**Calculated volume per atom, net spin moment per atom and density of crystals of space group I4/mcm**

Calculations with PBEsol in VASP were carried out for 10 crystals of space group I4/mcm, and the resulting volume per atom, net spin moment per atom and density are collected below.

| crystal | volume per atom (Å³) | net moment per atom (μB) | density (g/cm³) |
|---|---|---|---|
| MgMnO3 | 9.368 | 0.00 | 4.51 |
| CrSb2 | 19.404 | 0.63 | 8.43 |
| MnCo2 | 10.763 | 0.82 | 8.89 |
| CaFeF4 | 12.604 | 0.67 | 3.77 |
| RuPbO3 | 12.067 | 0.25 | 9.81 |
| Co2Ag | 13.796 | 1.15 | 9.06 |
| FeSi2 | 12.034 | 0.00 | 5.15 |
| Co2Ru | 12.492 | 1.02 | 9.70 |
| Co2Ni | 10.987 | 1.38 | 8.90 |
| EuTiO3 | 11.566 | 1.36 | 7.12 |

At the ends of the range of the volume per atom stand CrSb2 (19.404 Å³) and MgMnO3 (9.368 Å³). No clear relation between the density and the volume per atom is found in this table. Mean atomic mass divided by volume per atom gives the density. When u and Å³ are used, the value is converted to g/cm³ with a factor of 1.6605.